## Comparing bulk modulus, density and Young's modulus in crystals that contain yttrium

Using MACE 0.3.16 with MACE-MPA-0, the bulk modulus, density and Young's modulus were calculated for 9 crystals that contain yttrium. The table below shows what came out. The column with the mean atomic mass is different from the others, because it depends only on the formula and not on any calculation.

```
crystal,structure,bulk modulus (GPa),density (g/cm³),Young's modulus (GPa),mean atomic mass (u)
Y2InN3,Pmmm,150,6.48,240,55.8
Y3InO6,Pc,140,5.64,150,47.8
CsYNi4As4,C2/m,44,5.96,56,75.6
LaYRu4P4,C2/m,132,7.62,181,75.6
YAlO3,R-3,170,4.71,184,32.8
Y2BiSbO7,Imma,142,6.60,191,56.4
Y4Al2Si4SnPb,P-1,70,5.41,97,70.7
YPdBi,half-Heusler,75,8.80,82,134.8
YScO3,P6_3/mmc,140,4.36,167,36.4
```

Among these crystals, the bulk modulus is highest for YAlO3, where it reaches 170 GPa. It is lowest for CsYNi4As4, at 44 GPa. In this table, a higher bulk modulus mostly comes with a higher Young's modulus. We should read this as a tendency, since not every pair of crystals follows it. Y3InO6 does not follow this pattern. Its bulk modulus of 140 GPa is higher than the 132 GPa of LaYRu4P4, yet its Young's modulus, 150 GPa, is lower than that of LaYRu4P4 (181 GPa). We can split the table into two groups. The 4 crystals that contain oxygen have an average bulk modulus of 148 GPa, and the other crystals average 94 GPa.